Point defects in crystals that contain arsenic: distance to the site's neighbours, density of states near the Fermi level and change in volume per atom

Below are 12 point defects in crystals that contain arsenic. For each, the table gives distance to the site's neighbours, density of states near the Fermi level and change in volume per atom, calculated with PBE in VASP 6.6.1.

```
crystal     crystal structure                                                            defect  mean distance to neighbours (Å)  DOS within 0.4 eV of the Fermi level (states/eV per atom)  change in volume (%)
Na2Re2AsP                P4mm  S-doped, +3% biaxial strain in the (001) plane, cell of 24 atoms                             2.42                                                      0.537                  -0.2
LaNi2As2               P4/nmm                                                            25% Si                             2.41                                                      0.539                  -1.1
RbHg4As3               P4/mmm                                                          8.33% Se                             2.44                                                      0.335                   3.7
Ga2SbAs                   R3m                                                            25% Sn                             2.62                                                      0.158                  -0.1
SrNi2As2               I4/mmm                      10% P, +3% biaxial strain in the (001) plane                             2.24                                                      0.580                  -1.0
GaInBiAs                 Pmm2                                                            25% Sn                             2.86                                                      0.189                   1.4
Ta2Nb2AsP3                 C2                                                          8.33% Si                             2.61                                                      0.259                   0.4
Ga4Sb3As                  R3m                                                          6.25% Si                             2.65                                                      0.105                   0.4
GaInSbAs                 P3m1                11.1% Sn, +0.5% biaxial strain in the (0001) plane                             2.74                                                      0.163                   0.4
GaInAsN                  P3m1                                                             25% S                             2.54                                                      0.254                   0.0
W2As3                    C2/m                                                          5.56% Si                             2.56                                                      0.408                  -0.6
Cu3AsSe4                I-42m                                         W-doped, cell of 32 atoms                             2.39                                                      0.387                   0.0
```

Density of states near the Fermi level spans from 0.105 states/eV per atom for Ga4Sb3As with 6.25% Si to 0.580 states/eV per atom for SrNi2As2 with 10% P. So SrNi2As2 with 10% P has the highest density of states near the Fermi level and Ga4Sb3As with 6.25% Si the lowest density of states near the Fermi level. Crystals with a higher density of states near the Fermi level mostly have a smaller distance to the site's neighbours. The trend is not strict. One exception is S-doped Na2Re2AsP compared with W-doped Cu3AsSe4. The density of states near the Fermi level of S-doped Na2Re2AsP is higher (0.537 states/eV per atom against 0.387 states/eV per atom). Its distance to the site's neighbours, 2.42 Å, is still larger than the 2.39 Å of W-doped Cu3AsSe4. A mean density of states near the Fermi level of 0.174 states/eV per atom holds for the 5 crystals that contain gallium. The remaining crystals average 0.435 states/eV per atom.